Films that contain aluminium: ionisation energy, electron affinity and minimum direct gap

This report covers 10 films that contain aluminium. Their ionisation energy, electron affinity and minimum direct gap were obtained from r2SCAN calculations carried out with VASP. Before these calculations, the structures had already been relaxed with PBEsol.

```
crystal          crystal structure    film  ionisation energy (eV)  electron affinity (eV)  minimum direct gap (eV)
Y2AlGaN4(010)                   Cm   3.5 Å                   3.838                     1.8                    2.059
AlGa4As5(100)                  I-4  18.0 Å                   4.668                     3.7                    1.282
AlN(001)                 rock salt  12.2 Å                   4.922                     1.1                    3.846
AlBAs2(11-20)                  R3m   7.4 Å                   5.337                     4.4                    1.232
AlGa3As2P2(010)                 Cm   7.9 Å                   5.509                     4.1                    1.830
Al3InN4(010)                    Cm   8.0 Å                   5.621                     3.6                    2.059
AlGaSbAs(11-20)               P3m1   4.2 Å                   5.636                     3.8                    1.869
Al4InAs2P3(100)               Imm2   4.0 Å                   5.775                     3.7                    2.257
AlGaInN3(100)                 C2/m  15.0 Å                   6.728                     6.5                    0.262
Al2O3(11-20)                  R-3c   7.2 Å                   7.245                     3.3                    3.902
```

Sorted from the largest minimum direct gap to the smallest minimum direct gap, the list starts with Al2O3(11-20) at 3.902 eV and ends with AlGaInN3(100) at 0.262 eV. Crystals with a larger minimum direct gap tend to have a smaller electron affinity, though this is not a strict rule. Compare AlGaSbAs(11-20) with AlGa4As5(100). Although AlGaSbAs(11-20) has a larger minimum direct gap (1.869 eV versus 1.282 eV), its electron affinity is larger (3.8 eV versus 3.7 eV).